Table of effective electron mass and band gap for crystals that contain hafnium

The values below were calculated, not measured. They cover effective electron mass and band gap for 14 crystals that contain hafnium and were obtained with LDA in SIESTA 5.4.2. Relaxation of the structures had been done with PBEsol, ahead of the calculations listed here. The mean atomic mass came from the formula, not from the calculations. Band gaps calculated with LDA are usually smaller than measured ones.

| crystal | structure | electron mass (mₑ) | mean atomic mass (u) | band gap (eV) |
|---|---|---|---|---|
| Hf2Pb3S7 | I4/mmm | 0.257 | 100 | 0.33 |
| HfO2 | Pca2_1 | 1.811 | 70 | 4.21 |
| Hf3SnO8 | Amm2 | 0.529 | 65 | 2.82 |
| Hf2GeSnO8 | Immm | 0.330 | 56 | 1.77 |
| Ba3HfTi2O9 | P4/mmm | 0.606 | 55 | 1.72 |
| Sr2ZrHfO6 | P4mm | 0.551 | 54 | 3.32 |
| Hf2SiGeO8 | I-4 | 1.203 | 49 | 4.38 |
| HfSiSn2O8 | Cmm2 | 0.311 | 48 | 1.82 |
| HfGe2SnO8 | Cmm2 | 0.267 | 48 | 1.55 |
| ZrHfGe2O8 | I-4m2 | 0.513 | 45 | 4.10 |
| ZrHfGe2O8 | I-4 | 0.755 | 45 | 3.79 |
| SrHfAl2O6 | P4/mmm | 0.538 | 42 | 2.06 |
| HfSi2Ge3N8 | Pm | 0.370 | 40 | 2.33 |
| HfSi3Ge2N8 | Cm | 0.380 | 37 | 1.35 |

In band gap, the table spanned 0.33 eV (Hf2Pb3S7) to 4.38 eV (Hf2SiGeO8). A tendency showed between band gap and effective electron mass: the two mostly rose together. ZrHfGe2O8 (I-4m2) and Ba3HfTi2O9 did not fit the tendency. ZrHfGe2O8 (I-4m2) had the larger band gap, 4.10 eV against 1.72 eV, and still the smaller effective electron mass, 0.513 mₑ against 0.606 mₑ. Of the crystals listed, 11 contain oxygen. Their mean band gap was 2.87 eV, that of the others 1.34 eV.